Calculated density, band gap and mean nearest-neighbour distance in crystals that contain potassium

Calculations with PBEsol in VASP gave density, band gap and mean nearest-neighbour distance for 7 crystals that contain potassium. The table collects the results.

| crystal | structure | density (g/cm³) | band gap (eV) | mean nearest-neighbour distance (Å) |
|---|---|---|---|---|
| K2Au3 | Immm | 8.41 | 0.00 | 2.9718 |
| RbK3Hg2O4 | Amm2 | 5.05 | 2.12 | 2.2519 |
| Cs2KSbI6 | Fm-3m | 4.03 | 2.32 | 3.2975 |
| KVAgF6 | F-43m | 3.46 | 0.00 | 2.0353 |
| K3LaI6 | Fm-3m | 3.27 | 3.17 | 3.3971 |
| Rb3KCl4 | Pm-3m | 2.67 | 4.90 | 3.2404 |
| KS | P-62m | 2.00 | 1.42 | 2.6401 |

In most pairs of crystals, the one with the larger band gap also has the larger mean nearest-neighbour distance. Compare RbK3Hg2O4 with K2Au3. The band gap of RbK3Hg2O4 is larger: 2.12 eV against 0.00 eV. The mean nearest-neighbour distance of RbK3Hg2O4 is smaller: 2.2519 Å against 2.9718 Å.

Band gaps calculated with PBEsol are usually smaller than measured ones.